**Crystals of two elements, computed c-axis Drude plasma energy, c-axis product of resistivity and mean free path and volume per atom**

Calculated c-axis Drude plasma energy, c-axis product of resistivity and mean free path and volume per atom for 6 crystals of two elements follow. Method: PBE, program: Quantum ESPRESSO 7.5. Atomic masses were taken from the formulas. They are not calculation output.

| crystal | structure | c-axis Drude plasma energy (eV) | c-axis product of resistivity and mean free path (×10⁻¹⁶ Ω m²) | mean atomic mass (u) | volume per atom (Å³) |
|---|---|---|---|---|---|
| CoPd | WC type | 5.962 | 8.0 | 83 | 13.5 |
| ScAg2 | I4/mmm | 4.145 | 16.2 | 87 | 19.0 |
| RhRu | P4/nmm | 7.749 | 5.3 | 102 | 13.9 |
| PtRh | P4/mmm | 9.030 | 3.2 | 149 | 14.8 |
| AgAu | P4/mmm | 8.146 | 10.2 | 152 | 17.8 |
| Au2Pt | I4/mmm | 6.405 | 11.4 | 196 | 17.0 |

Volume per atom is largest for ScAg2, at 19.0 Å³, and smallest for CoPd, at 13.5 Å³. C-axis product of resistivity and mean free path and volume per atom tend to rise together: where c-axis product of resistivity and mean free path is larger, volume per atom is usually larger. CoPd and PtRh break the pattern. C-axis product of resistivity and mean free path: 8.0 ×10⁻¹⁶ Ω m² for CoPd, 3.2 ×10⁻¹⁶ Ω m² for PtRh. Volume per atom: 13.5 Å³ for CoPd, 14.8 Å³ for PtRh, so the volume per atom of CoPd is smaller.